# Point defects in crystals that contain tungsten: calculated density of states near the Fermi level, change in volume per atom and distance to the site's neighbours

All entries in the table below, the density of states near the Fermi level, change in volume per atom and distance to the site's neighbours of 8 point defects in crystals that contain tungsten, are results of calculations with PBEsol performed in the unnamed plane-wave code.

```
crystal    crystal structure                      defect  DOS within 0.4 eV of the Fermi level (states/eV per atom)  change in volume (%)  mean distance to neighbours (Å)
WB3                     R-3m                     12.5% V                                                       0.10                  -0.9                           2.2880
ThWB4                   Cmmm  Ta-doped, cell of 24 atoms                                                       0.24                   0.8                           2.4480
TiW2MoO8                  Cm                     4.17% N                                                       0.23                   0.8                           1.9357
W7Mo                   P-4m2                    14.3% Mn                                                       0.65                  -4.0                           2.7673
WMo2                    C2/m                    4.17% Pb                                                       0.55                   1.2                           2.8073
Hf4WC5                  R-3m  Ta-doped, cell of 30 atoms                                                       0.20                  -0.6                           2.2463
Al4CuW                  Cmme  Li-doped, cell of 36 atoms                                                       0.44                   0.7                           2.5982
Hf2WMoO10                 Cm                        5% N                                                       0.13                   1.2                           2.0717
```

As a rule, crystals with a larger distance to the site's neighbours also tend to have a higher density of states near the Fermi level, though the tendency is not strict. One exception is WB3 with 12.5% V: its distance to the site's neighbours of 2.2880 Å is larger than that of TiW2MoO8 with 4.17% N (1.9357 Å), but its density of states near the Fermi level, 0.10 states/eV per atom, is lower than the 0.23 states/eV per atom of TiW2MoO8 with 4.17% N. The distance to the site's neighbours is largest for WMo2 with 4.17% Pb (2.8073 Å) and smallest for TiW2MoO8 with 4.17% N (1.9357 Å).